We calculated the change in volume per atom, distance to the site's neighbours and maximum gap near the Fermi level of 7 point defects in crystals that contain aluminium with PBE, using Quantum ESPRESSO, and collected the results in this table.

```
crystal    crystal structure                                             defect  change in volume (%)  mean distance to neighbours (Å)  max. gap near the Fermi level (eV)
ScAlO3                   R3c                                             25% Co                  -0.1                             1.96                                 1.9
LiAlO2              P4_12_12                                            6.25% N                   1.2                             1.99                                 2.9
Al3InO6                   R3                                            8.33% N                   1.2                             2.04                                 2.0
AlGa4As4P                R3m                         Sb-doped, cell of 30 atoms                   1.6                             2.61                                 0.3
ScAlN2                  C2/m  11.1% Cd, +1% biaxial strain in the (11-20) plane                   1.7                             2.28                                 1.0
ScAlGa2N4               P3m1                         Sn-doped, cell of 32 atoms                   3.1                             2.12                                 1.8
AlAs                wurtzite                                             25% Pb                  11.4                             2.83                                 0.6
```

Crystals with a larger maximum gap near the Fermi level tend to have a smaller distance to the site's neighbours. Compare LiAlO2 with 6.25% N with ScAlO3 with 25% Co. Although the maximum gap near the Fermi level of LiAlO2 with 6.25% N is larger (2.9 eV against 1.9 eV), its distance to the site's neighbours is larger, at 1.99 Å against 1.96 Å.